Each row of the table is one of 7 crystals of space group R-3c, and the columns give the density, volume per atom and band gap. These numbers were not measured but calculated, with PBE in VASP.

| crystal | density (g/cm³) | volume per atom (Å³) | band gap (eV) |
|---|---|---|---|
| Al5Cu | 3.5 | 15.77 | 0.0 |
| Lu2O3 | 9.7 | 13.59 | 4.5 |
| VF3 | 3.3 | 13.53 | 0.0 |
| MgOsO3 | 8.1 | 10.72 | 0.0 |
| GdAlO3 | 7.3 | 10.57 | 3.0 |
| TiBO3 | 3.7 | 9.57 | 0.0 |
| IrH3 | 11.6 | 6.98 | 0.7 |

In this table, a larger band gap mostly comes with a higher density. We should read this as a tendency, since not every pair of crystals follows it. We can see an exception when we compare Lu2O3 with IrH3. Lu2O3 has the larger band gap (4.5 eV against 0.7 eV), and yet its density of 9.7 g/cm³ is lower than the 11.6 g/cm³ of IrH3. The density spans a range from 3.3 g/cm³ for VF3 up to 11.6 g/cm³ for IrH3. These are the lowest and highest values in the table.